Using the unnamed code with r2SCAN, we computed density and density of states near the Fermi level for 12 crystals of two elements. The values follow. Unlike the other columns, the mean atomic mass follows from the formula alone.

| crystal | structure | mean atomic mass (u) | density (g/cm³) | DOS within 0.2 eV of the Fermi level (states/eV per atom) |
|---|---|---|---|---|
| Cu2Te | Cmcm | 84.90 | 6.81 | 0.078 |
| Pd3Sn | I4/mmm | 109.49 | 11.36 | 0.326 |
| AuSn | CsCl type | 157.84 | 12.04 | 0.412 |
| ReO3 | P6_322 | 58.55 | 8.61 | 0.210 |
| NiN | zinc blende | 36.35 | 6.16 | 0.869 |
| Ta3B2 | P4/mbm | 112.89 | 14.91 | 0.238 |
| Al7Ni | I4/mmm | 30.95 | 3.46 | 0.302 |
| Ta2Nb | CdI2 type | 151.60 | 13.95 | 1.252 |
| Ti2S | P6_3/mmc | 42.60 | 4.41 | 0.691 |
| LaPd2 | P6/mmm | 117.25 | 8.62 | 0.546 |
| Li2Mg | Cmcm | 12.73 | 1.02 | 0.452 |
| PtSn | P6/mmm | 156.90 | 12.46 | 0.708 |

Broadly, a crystal with a higher mean atomic mass also has a higher density. One case against the tendency is AuSn versus Ta3B2: mean atomic mass 157.84 u against 112.89 u, but density 12.04 g/cm³ against 14.91 g/cm³, so the density of AuSn is lower. AuSn has the heavier atoms, yet it is less dense than Ta3B2. This is because each atom takes up more room (21.8 Å³ against 12.6 Å³). The 3 crystals that contain tin have a mean density of 11.95 g/cm³, the others one of 7.55 g/cm³.